I ran PBEsol+D3(BJ) calculations in Quantum ESPRESSO for 6 crystals that contain selenium. The table gives their minimum direct gap, volume per atom and density. The mean atomic mass was not calculated. It is read off from the formula of each crystal.

```
crystal   structure  mean atomic mass (u)  minimum direct gap (eV)  volume per atom (Å³)  density (g/cm³)
Mg4Te3Se       Pmm2                    70                      2.1                  30.2            3.836
Ag2Se         Pn-3m                    98                      1.5                  28.1            5.805
Zn4Te3Se       Pmm2                    90                      1.1                  25.6            5.874
ZnCdSe2       P-4m2                    84                      0.8                  24.3            5.741
Cd4Te3Se       Pmm2                   114                      0.5                  31.6            5.989
Al4SeCN2      I-42m                    28                      0.3                  12.9            3.662
```

The volume per atom of Cd4Te3Se is the largest here, 31.6 Å³. The volume per atom of Al4SeCN2 is the smallest, 12.9 Å³. Crystals with a larger volume per atom mostly have a higher mean atomic mass as well. It is a tendency, not a strict rule.

Compare Mg4Te3Se with Zn4Te3Se. Mg4Te3Se has the larger volume per atom of the two, 30.2 Å³ against 25.6 Å³. Its mean atomic mass is still lower, 70 u against 90 u. Averaged over the 3 crystals that contain tellurium, the volume per atom is 29.1 Å³. For the rest it is 21.8 Å³.